The formation energy and lattice parameter a shown here for 8 crystals with the antifluorite structure are calculated values. SIESTA 5.4.2 was used, with PBE as the method.

```
crystal  formation energy (eV/atom)   a (Å)
Ca2Sn                       -0.6324  7.5637
Mg2Pb                       -0.0329  6.9447
Mg2Sn                       -0.1759  6.8243
Ag2Ru                        1.1010  6.2255
Be2Sn                        0.7073  5.7999
Cu2Ru                        0.9929  5.7421
Ni2Ru                        0.8416  5.6039
Co2Ru                        0.8560  5.5457
```

The largest lattice parameter a in the table is found for Ca2Sn (7.5637 Å), the smallest for Co2Ru (5.5457 Å). Formation energy and lattice parameter a tend to run in opposite directions: where the formation energy is higher, the lattice parameter a is mostly smaller. This does not hold for every pair. Ag2Ru has a higher formation energy than Ni2Ru (1.1010 eV/atom against 0.8416 eV/atom), but a larger lattice parameter a (6.2255 Å against 5.6039 Å).